### Crystals of space group I4_1/amd: calculated band gaps

This table reports calculated band gaps for 9 crystals of space group I4_1/amd. The calculations used TPSS in VASP. Structural relaxation preceded the calculations and was carried out with PBEsol. Mean atomic masses were determined from the formulas and are not computed results.

| crystal | mean atomic mass (u) | band gap (eV) |
|---|---|---|
| MgCrO4 | 23.38 | 2.0 |
| TiO2 | 26.62 | 2.2 |
| MgMoO4 | 30.71 | 3.8 |
| YVO4 | 33.97 | 3.0 |
| MgWO4 | 45.36 | 4.5 |
| HfO2 | 70.16 | 4.6 |
| TaBiO4 | 75.65 | 3.0 |
| Ta2N | 125.30 | 0.0 |
| W2N | 127.23 | 0.0 |

Sorting the crystals by band gap does not produce any clear ordering in mean atomic mass.